This section turns to 9 crystals of three elements, whose density of states near the Fermi level, volume per atom and formation energy were computed with PBE as implemented in VASP and are listed in the table that follows.

<table>
<tr><th>crystal</th><th>structure</th><th>DOS within 0.2 eV of the Fermi level (states/eV per atom)</th><th>volume per atom (Å³)</th><th>formation energy (eV/atom)</th></tr>
<tr><td>TiVC</td><td>P3m1</td><td>1.146</td><td>11.9</td><td>-0.5495</td></tr>
<tr><td>FeCo3B2</td><td>Fmm2</td><td>0.990</td><td>8.8</td><td>-0.2624</td></tr>
<tr><td>Ta6PdPt</td><td>P4/mmm</td><td>0.950</td><td>17.4</td><td>-0.1903</td></tr>
<tr><td>AlCoCu</td><td>P3m1</td><td>0.827</td><td>12.5</td><td>-0.0295</td></tr>
<tr><td>Ni2PI</td><td>Cm</td><td>0.666</td><td>18.3</td><td>-0.2139</td></tr>
<tr><td>ZrNbN2</td><td>R-3m</td><td>0.374</td><td>11.4</td><td>-1.3938</td></tr>
<tr><td>PdWGe2</td><td>P2_1</td><td>0.332</td><td>15.8</td><td>-0.0704</td></tr>
<tr><td>CoNi2Si6</td><td>Immm</td><td>0.166</td><td>13.1</td><td>-0.4225</td></tr>
<tr><td>Si5Ge3Sn2</td><td>R3m</td><td>0.060</td><td>24.3</td><td>0.1123</td></tr>
</table>

Within this set, Si5Ge3Sn2 has the largest volume per atom, at 24.3 Å³, whereas FeCo3B2 has the smallest volume per atom, at 8.8 Å³. There is a general tendency for the formation energy to increase along with the volume per atom: a larger volume per atom usually goes together with a higher formation energy.

The comparison between Ni2PI and AlCoCu does not fit this picture. The volume per atom of Ni2PI is 18.3 Å³, larger than the 12.5 Å³ of AlCoCu, but the formation energy of Ni2PI is lower, at -0.2139 eV/atom compared with -0.0295 eV/atom. Averaging the volume per atom separately gives 11.5 Å³ for the 3 crystals that contain cobalt and 16.5 Å³ for the rest of the table.